Calculated values of mean nearest-neighbour distance and formation energy are given for 16 crystals that contain vanadium. All calculations were carried out in VASP at the SCAN level.

| crystal | structure | mean nearest-neighbour distance (Å) | formation energy (eV/atom) |
|---|---|---|---|
| VB2 | P6/mmm | 1.908 | -0.7341 |
| TiV3N4 | Pm-3m | 2.064 | -1.3786 |
| Ta4NbVN6 | P3 | 2.064 | -1.2880 |
| ScV2N2Cl | P-6m2 | 2.071 | -1.2189 |
| VWN2 | Pmm2 | 2.111 | -0.8138 |
| Ti3VN4 | Pm-3m | 2.113 | -1.8172 |
| TiV2N | P4/nmm | 2.119 | -1.0174 |
| TaVN2 | P-6m2 | 2.121 | -1.2876 |
| ScV2IN2 | P-6m2 | 2.148 | -0.8210 |
| V2AlC | R3m | 2.183 | -0.5936 |
| TiVAs | P4/nmm | 2.527 | -0.4898 |
| TiVSi2 | Pmmm | 2.529 | -0.4102 |
| ZrTaVSi6 | P2 | 2.531 | -0.4119 |
| V2W2Si5Ge3 | Pm | 2.559 | -0.2203 |
| VIr3 | Cu3Au type | 2.658 | -0.6512 |
| VPd3 | Cu3Au type | 2.726 | -0.2793 |

The formation energy ranges from -1.8172 eV/atom for Ti3VN4 to -0.2203 eV/atom for V2W2Si5Ge3. A tendency is seen for the mean nearest-neighbour distance to be larger where the formation energy is higher.

Against this tendency, the mean nearest-neighbour distance of VB2 (1.908 Å) is smaller than that of Ti3VN4 (2.113 Å), even though the formation energy of VB2 (-0.7341 eV/atom) is higher than that of Ti3VN4 (-1.8172 eV/atom). A further exception is found for VWN2 and TaVN2: the formation energy of VWN2 is higher (-0.8138 eV/atom against -1.2876 eV/atom), yet its mean nearest-neighbour distance is smaller (2.111 Å against 2.121 Å). The 8 crystals that contain nitrogen have a mean formation energy of -1.2053 eV/atom, the remaining ones a mean of -0.4738 eV/atom.